Computed net spin moments per atom of crystals of two elements

We calculate the net spin moments per atom of 11 crystals of two elements with AM05, using SIESTA, and collect the results below. The crystal structures come from an earlier relaxation with PBE. The formula alone sets the mean atomic mass, so this column is not a calculated result.

| crystal | structure | mean atomic mass (u) | net moment per atom (μB) |
|---|---|---|---|
| V2O3 | Ia-3 | 30.0 | 0.8 |
| V2O3 | R-3c | 30.0 | 0.4 |
| Fe7Si4 | P-6m2 | 45.8 | 1.0 |
| Fe3Ni2 | C2/m | 57.0 | 1.8 |
| Fe7Ge4 | P-6m2 | 61.9 | 1.2 |
| CoCu3 | Cu3Au type | 62.4 | 0.3 |
| Fe7Sn4 | P-6m2 | 78.7 | 1.4 |
| CrSb | P6_3/mmc | 86.9 | 1.5 |
| CoPd3 | Cu3Au type | 94.5 | 0.8 |
| NiPt | P4/mmm | 126.9 | 0.5 |
| MnAu2 | I4/mmm | 149.6 | 1.3 |

The net spin moment per atom ranges from 0.3 μB for CoCu3 up to 1.8 μB for Fe3Ni2. The mean atomic mass gives no useful indication of the net spin moment per atom here. Replacing one element by the next in its group raises the net spin moment per atom each time: Fe7Si4 1.0 μB, Fe7Ge4 1.2 μB, Fe7Sn4 1.4 μB. The 4 crystals that contain iron have a mean net spin moment per atom of 1.4 μB, the others 0.8 μB.